This entry covers 8 crystals of space group P3m1. Their density of states near the Fermi level, mean nearest-neighbour distance and formation energy were calculated with LDA, using the unnamed code.

| crystal | DOS within 0.2 eV of the Fermi level (states/eV per atom) | mean nearest-neighbour distance (Å) | formation energy (eV/atom) |
|---|---|---|---|
| Co5NiPd2 | 0.98 | 2.4264 | 0.084 |
| Ta3Nb3C4 | 0.58 | 2.1474 | -0.401 |
| CoNi2W2Si4 | 0.32 | 2.3138 | -0.121 |
| InAgO2 | 0.40 | 2.0794 | -0.864 |
| Ti2NbCu3 | 1.03 | 2.6069 | 0.143 |
| Ti2TaCu3 | 1.02 | 2.6141 | 0.155 |
| NbMoSe2S2 | 0.46 | 2.4546 | -0.981 |
| Ti2VCu3 | 0.88 | 2.5531 | 0.116 |

The highest density of states near the Fermi level here is 1.03 states/eV per atom, for Ti2NbCu3. The lowest is 0.32 states/eV per atom, for CoNi2W2Si4. A higher formation energy usually goes with a higher density of states near the Fermi level here. This is a tendency, not a strict rule.

CoNi2W2Si4 and NbMoSe2S2 do not fit the tendency. The formation energy is -0.121 eV/atom for CoNi2W2Si4 and -0.981 eV/atom for NbMoSe2S2. The density of states near the Fermi level is 0.32 states/eV per atom for CoNi2W2Si4 and 0.46 states/eV per atom for NbMoSe2S2, so the density of states near the Fermi level of CoNi2W2Si4 is lower. Averaged over the 3 crystals that contain titanium, the density of states near the Fermi level is 0.98 states/eV per atom. Averaged over all others, it is 0.55 states/eV per atom.